VASP was used with SCAN to calculate densities of states near the Fermi level. The calculations cover 11 crystals that contain zirconium. The table below gives the results. The calculations start from structures that had already been relaxed with r2SCAN. The mean atomic mass is not a calculated result. It follows directly from the chemical formula.

\begin{tabular}{lrrr}
\hline
crystal & structure & mean atomic mass (u) & DOS within 0.2 eV of the Fermi level (states/eV per atom) \\
\hline
ZrCo2 & cubic Laves & 69.7 & 1.217 \\
ZrTiSi & P4/nmm & 55.7 & 0.829 \\
Zr2HfTiN2 & Pm & 72.8 & 0.443 \\
Zr4MoN5 & Immm & 53.1 & 0.409 \\
ZrTiN2 & R-3m & 41.8 & 0.390 \\
Zr2HfTiN4 & C2/m & 58.1 & 0.363 \\
Zr3HfN4 & C2/m & 63.5 & 0.307 \\
Zr2HfTiN4 & Pmm2 & 58.1 & 0.275 \\
ZrTaVSi6 & P2 & 54.6 & 0.254 \\
ZrTiWSi6 & P2 & 54.6 & 0.243 \\
ZrCuSiAs & P4/nmm & 64.4 & 0.163 \\
\hline
\end{tabular}

The mean atomic mass does not follow the density of states near the Fermi level in any clear way here. The density of states near the Fermi level is highest for ZrCo2 (1.217 states/eV per atom) and lowest for ZrCuSiAs (0.163 states/eV per atom).

Calculations of this kind do not establish that a crystal can be made. Some of the crystals here exist only on paper.